The table below lists the density of states near the Fermi level, work function, band gap and mean nearest-neighbour distance of 8 films with (110) faces that contain oxygen, calculated with PBEsol in the unnamed code.

```
crystal          crystal structure                    film  DOS within 0.2 eV of the Fermi level (states/eV per atom)  work function (eV)  band gap (eV)  mean nearest-neighbour distance (Å)
Ti8Mn4C3O3(110)                  –  7 Å, Mn at the surface                                                        0.8               3.597           0.00                               2.0163
WO2(110)                  P4_2/mnm                  10.5 Å                                                        0.4               4.887           0.00                               1.9415
IrO2(110)                 I4_1/amd                   4.1 Å                                                        0.9               5.251           0.00                               1.9093
NbO(110)                         –  8 Å, Nb at the surface                                                        0.7               3.399           0.00                               2.0514
Ti4CO(110)                       –  7 Å, Ti at the surface                                                        1.3               3.333           0.00                               2.0496
Ti8V4C3O3(110)                   –   7 Å, V at the surface                                                        0.8               3.491           0.00                               2.0367
VO2(110)                  P4_2/mnm                   9.6 Å                                                        0.4               5.324           0.00                               1.8435
ZnCdO2(110)                 P4/mmm                   6.8 Å                                                        0.1               4.724           0.00                               2.1575
```

The largest mean nearest-neighbour distance in the table belongs to ZnCdO2(110), at 2.1575 Å, while the smallest is that of VO2(110), at 1.8435 Å. The mean nearest-neighbour distance and the work function tend to move in opposite directions: crystals with a larger mean nearest-neighbour distance mostly show a smaller work function. ZnCdO2(110) departs from this tendency: its mean nearest-neighbour distance is larger than that of Ti4CO(110) (2.1575 Å against 2.0496 Å), yet its work function is larger (4.724 eV against 3.333 eV).